### The net spin moments per atom of crystals of space group Amm2

The 9 crystals of space group Amm2 in the table below are compared by their net spin moments per atom, which were computed with SIESTA at the PBE level. For the structures, I used geometries that had been relaxed earlier with PBEsol. While the other values come from the calculations, the mean atomic mass is fixed by the formula of each crystal.

| crystal | mean atomic mass (u) | net moment per atom (μB) |
|---|---|---|
| VMnB2 | 32 | 0.36 |
| FeCoB2 | 34 | 0.19 |
| Cs3VCr2F12 | 43 | 0.44 |
| Fe2Ni3IrB6 | 45 | 0.23 |
| Al2Co3Ni | 48 | 0.65 |
| AlFeBi2O6 | 60 | 0.38 |
| Fe5Co3NiPt | 71 | 1.88 |
| Co4NiPt3B4 | 77 | 0.38 |
| In2Co3Ni | 78 | 0.69 |

In most cases, the crystals with a larger net spin moment per atom are also the ones whose mean atomic mass is higher, so the two properties tend to rise together. Not all crystals fit this pattern, as the case of Al2Co3Ni and Co4NiPt3B4 shows: the net spin moment per atom of Al2Co3Ni is larger (0.65 μB against 0.38 μB), while its mean atomic mass is lower (48 u against 77 u).

Whether all of these crystals can be made is not something these calculations can show, and some of them are purely hypothetical.